We calculated elastic constant C13, elastic constant C12 and mean nearest-neighbour distance for 9 crystals that contain magnesium with PET-OMat-S, using UPET. The table gives the results.

| crystal | structure | C13 (GPa) | C12 (GPa) | mean nearest-neighbour distance (Å) |
|---|---|---|---|---|
| LiMgP | P4/nmm | 30 | 14 | 2.544 |
| Mg3SeS2 | I-4m2 | 44 | 28 | 2.494 |
| MgHg3SeS3 | R3m | 33 | 39 | 2.564 |
| Mg3HgSeS3 | P3m1 | 36 | 43 | 2.500 |
| Mg2CdSn2S5 | I4/mmm | 26 | 49 | 2.649 |
| Mg2Co | CdI2 type | 22 | 51 | 2.644 |
| MgSi2GeN4 | I-4 | 135 | 102 | 1.882 |
| Mg2PtPb | P6_3/mmc | 9 | 103 | 2.738 |
| Mg2Co3Ni3C2 | P-4m2 | 103 | 104 | 2.047 |

A larger mean nearest-neighbour distance generally goes with a lower elastic constant C13 in this set. The trend does not hold for MgHg3SeS3 and LiMgP. With 2.564 Å against 2.544 Å, the mean nearest-neighbour distance of MgHg3SeS3 is larger, while its elastic constant C13, 33 GPa against 30 GPa, is higher. Of the crystals listed, Mg2PtPb has the largest mean nearest-neighbour distance (2.738 Å) and MgSi2GeN4 the smallest mean nearest-neighbour distance (1.882 Å).